**A table of density, band gap, maximum zone-centre phonon frequency without LO shift and minimum optical phonon frequency for crystals of space group Pmm2**

Below you will find 12 crystals of space group Pmm2. Their density, band gap, maximum zone-centre phonon frequency without LO shift and minimum optical phonon frequency were calculated with r2SCAN, and the unnamed code was the program used.

\begin{tabular}{lrrrr}
\hline
crystal & density (g/cm³) & band gap (eV) & max. phonon at Γ, no LO shift (cm⁻¹) & min. optical phonon at Γ (cm⁻¹) \\
\hline
TaWAs2 & 12.767 & 0.000 & 273 & 77.66 \\
AlCuRu2 & 9.166 & 0.000 & 350 & 92.56 \\
BaZr2SnO6 & 6.012 & 3.148 & 697 & 27.97 \\
In6Sb3AsP2 & 5.367 & 0.000 & 290 & 33.54 \\
In3As2P & 5.278 & 0.352 & 321 & 42.44 \\
GaIn5BiP5 & 5.243 & 0.000 & 330 & 20.70 \\
Ga4SbAs2P & 5.141 & 0.651 & 354 & 62.93 \\
SrCaTiSnO6 & 5.126 & 3.607 & 824 & -99.56 \\
GaIn5SbP5 & 4.865 & 0.457 & 335 & 35.88 \\
GaIn5AsP5 & 4.794 & 0.894 & 343 & 45.83 \\
Zn3CdS4 & 4.341 & 2.248 & 334 & 57.80 \\
Al6Sb5P & 3.994 & 0.986 & 402 & 52.67 \\
\hline
\end{tabular}

Here is a series in which only one element moves down its group: GaIn5AsP5 0.894 eV, GaIn5SbP5 0.457 eV, GaIn5BiP5 0.000 eV. The band gap drops with each step. One trend stands out: when the maximum zone-centre phonon frequency without LO shift is higher, the band gap is in most cases larger too. Looking closely, AlCuRu2 and Zn3CdS4 do not fit the pattern. The maximum zone-centre phonon frequency without LO shift is 350 cm⁻¹ for AlCuRu2 and 334 cm⁻¹ for Zn3CdS4, while the band gap is 0.000 eV for AlCuRu2 and 2.248 eV for Zn3CdS4, so the band gap of AlCuRu2 is smaller. Here is a simple rule for reading the table: a negative phonon frequency is really an imaginary one. If such a value appears, the structure is not stable in this form.